Using UPET 0.3.1 with PET-MAD-S 1.6, we calculated the shear modulus and Debye temperature of 11 crystals of space group Pm-3m, and the results are collected in the table.

| crystal | shear modulus (GPa) | elastic Debye temperature (K) |
|---|---|---|
| GePb3Se4 | 25 | 199.8 |
| Sn4TeSe3 | 24 | 214.8 |
| In4SeS3 | 24 | 238.8 |
| La3PbC | 40 | 249.9 |
| As | 28 | 259.7 |
| BaSr3S4 | 33 | 317.4 |
| Th3YN4 | 82 | 363.6 |
| ThSc3As4 | 60 | 365.4 |
| LuY3N4 | 127 | 567.2 |
| Mg3CdO4 | 94 | 661.2 |
| TaV3C4 | 149 | 661.5 |

Sorting by shear modulus shows a tendency: the higher the shear modulus, the higher the Debye temperature, with some departures. For GePb3Se4 (shear modulus 25 GPa, Debye temperature 199.8 K) and In4SeS3 (shear modulus 24 GPa, Debye temperature 238.8 K), the tendency fails: the higher shear modulus belongs to GePb3Se4, yet its Debye temperature is lower. Crystals that contain selenium, 3 in all, reach a mean Debye temperature of 217.8 K. The remaining ones come to 430.7 K.